This table collects calculated band gap and density for 11 crystals that contain zinc. The calculations used r2SCAN and were carried out in the unnamed plane-wave code.

| crystal | structure | band gap (eV) | density (g/cm³) |
|---|---|---|---|
| Mg2ZnCd4S7 | R-3m | 1.0 | 4.9 |
| ZnAu2SnSe4 | I-42m | 0.0 | 7.1 |
| HfVZn6 | P4/mmm | 0.0 | 8.8 |
| Zn4Cd2Te3S3 | Cm | 1.0 | 5.2 |
| MgZn2Hg2Te5 | I-4m2 | 0.7 | 6.1 |
| ZnAu2SnS4 | I-42m | 0.0 | 6.5 |
| Mg2ZnO3 | P6_3/mmc | 2.8 | 4.0 |
| ZnCu6Bi | P-6m2 | 0.0 | 9.8 |
| LaZn3 | Cu3Au type | 0.0 | 6.4 |
| Mg2ZnCd2HgTe6 | P1 | 1.4 | 5.4 |
| Mg3Zn2HgO6 | P3m1 | 0.4 | 5.5 |

There is an inverse tendency: where the band gap is larger, the density is usually lower. Compare Mg2ZnCd2HgTe6 and Mg2ZnCd4S7: the band gap is 1.4 eV for Mg2ZnCd2HgTe6 and 1.0 eV for Mg2ZnCd4S7, so Mg2ZnCd2HgTe6 has the larger band gap. Its density is nevertheless higher, at 5.4 g/cm³ against 4.9 g/cm³.